Results for hydrogen interstitials: density of states near the Fermi level and maximum shift of a host atom

The following 12 hydrogen interstitials were calculated with r2SCAN in VASP 6.6.1, and the table gives their density of states near the Fermi level and maximum shift of a host atom.

| crystal | crystal structure | defect | DOS within 0.4 eV of the Fermi level (states/eV per atom) | max. shift of a host atom (Å) |
|---|---|---|---|---|
| ZrTaSi2 | R-3m | H interstitial, cell of 29 atoms | 0.45 | 0.63 |
| Si2GeC | P3m1 | H interstitial, cell of 33 atoms | 0.13 | 0.51 |
| KSrNbPO6 | F-43m | H interstitial, cell of 41 atoms | 0.33 | 0.38 |
| Zr2Hf3N5 | R-3m | H interstitial, cell of 31 atoms | 0.29 | 0.17 |
| MgCu4Sn | F-43m | H interstitial, cell of 25 atoms | 0.14 | 0.14 |
| TiN | rock salt | H interstitial, cell of 33 atoms | 0.40 | 0.12 |
| HfTiC2 | R-3m | H interstitial, cell of 29 atoms | 0.14 | 0.10 |
| TiWMoC2 | R3m | H interstitial, cell of 36 atoms | 0.54 | 0.09 |
| YB2 | P6/mmm | H interstitial, cell of 25 atoms | 0.26 | 0.06 |
| W2B | I4/mcm | H interstitial, cell of 25 atoms | 0.48 | 0.05 |
| ZrH2 | I4/mmm | H interstitial, cell of 25 atoms | 0.24 | 0.04 |
| HfH2 | I4/mmm | H interstitial, cell of 49 atoms | 0.19 | 0.04 |

Within this set, the maximum shift of a host atom does not follow the density of states near the Fermi level in any evident way. The highest density of states near the Fermi level in the table belongs to the H interstitial in TiWMoC2 (0.54 states/eV per atom), the lowest to the H interstitial in Si2GeC (0.13 states/eV per atom). Averaged over the 3 crystals that contain hafnium, the density of states near the Fermi level is 0.21 states/eV per atom, against 0.33 states/eV per atom for the remaining crystals.